This page collects the density of states near the Fermi level, degree of spin polarisation near the Fermi level and net spin moment per atom of 16 crystals that contain vanadium, as calculated with PBEsol in VASP 6.6.1.

```
crystal          structure  DOS within 0.2 eV of the Fermi level (states/eV per atom)  degree of spin polarisation (%)  net moment per atom (μB)
Mg4VN4               P-43m                                                      0.324                             99.4                     0.111
Ba2VGeS6             P-3m1                                                      0.360                             97.7                     0.100
VCdO3               I4/mcm                                                      0.415                              7.6                     0.029
Zr2HfVN4              Pmm2                                                      0.443                             17.9                     0.134
VIn3O6                  R3                                                      0.511                             96.1                     0.191
TiVO4                 R-3m                                                      0.525                            100.0                     0.167
Rb2VCS               P-6m2                                                      0.614                             55.7                     0.313
VMn2Si             Heusler                                                      0.715                             34.0                     0.191
VMnP2                P-3m1                                                      0.731                             10.3                     0.298
VMnP2Br2                Pm                                                      0.737                             48.1                     0.365
V3P2Se3              P-62m                                                      0.803                             18.2                     0.280
VBeFe2             Heusler                                                      0.835                             62.8                     0.204
VCrSb2               P-3m1                                                      0.882                             40.4                     0.998
TiVFe2              P4/mmm                                                      0.941                             58.5                     0.162
VPd4Ge               P-6m2                                                      0.966                             38.3                     0.287
NdVO3     cubic perovskite                                                      1.520                             73.9                     0.711
```

Of all the entries, NdVO3 comes out with the highest density of states near the Fermi level (1.520 states/eV per atom) and Mg4VN4 with the lowest density of states near the Fermi level (0.324 states/eV per atom). The net spin moment per atom and the density of states near the Fermi level go roughly together in this table, in that a larger net spin moment per atom usually comes with a higher density of states near the Fermi level. Comparing Rb2VCS and TiVFe2 shows an exception. The net spin moment per atom is larger for Rb2VCS (0.313 μB) than for TiVFe2 (0.162 μB). The density of states near the Fermi level, however, is lower for Rb2VCS (0.614 states/eV per atom) than for TiVFe2 (0.941 states/eV per atom).